### The Poisson's ratio, density, maximum zone-centre phonon frequency without LO shift and elastic constant C44 of crystals of space group P4/mmm

The table below lists the Poisson's ratio, density, maximum zone-centre phonon frequency without LO shift and elastic constant C44 of 7 crystals of space group P4/mmm, all calculated with PET-OMat-S in UPET.

<table>
<tr><th>crystal</th><th>Poisson's ratio</th><th>density (g/cm³)</th><th>max. phonon at Γ, no LO shift (cm⁻¹)</th><th>C44 (GPa)</th></tr>
<tr><td>Cs2TlAuI6</td><td>0.3529</td><td>5.190</td><td>156.7</td><td>1.5</td></tr>
<tr><td>Ti2AlMo</td><td>0.3094</td><td>5.602</td><td>301.9</td><td>53.9</td></tr>
<tr><td>TiFe3</td><td>0.2849</td><td>7.359</td><td>301.6</td><td>92.9</td></tr>
<tr><td>HfVN2</td><td>0.2652</td><td>10.157</td><td>534.6</td><td>93.5</td></tr>
<tr><td>NbAlCo2</td><td>0.3039</td><td>7.637</td><td>335.0</td><td>100.3</td></tr>
<tr><td>NbAl3Ni2</td><td>0.2764</td><td>5.930</td><td>345.9</td><td>114.4</td></tr>
<tr><td>Co5NiRu2</td><td>0.2453</td><td>9.952</td><td>252.3</td><td>162.8</td></tr>
</table>

Of the crystals in the table, Co5NiRu2 has the highest elastic constant C44 (162.8 GPa) and Cs2TlAuI6 has the lowest elastic constant C44 (1.5 GPa). Crystals whose Poisson's ratio is higher mostly turn out to have a lower elastic constant C44. NbAlCo2 goes against this. Its Poisson's ratio is higher than that of TiFe3 (0.3039 against 0.2849), yet its elastic constant C44 is higher (100.3 GPa against 92.9 GPa).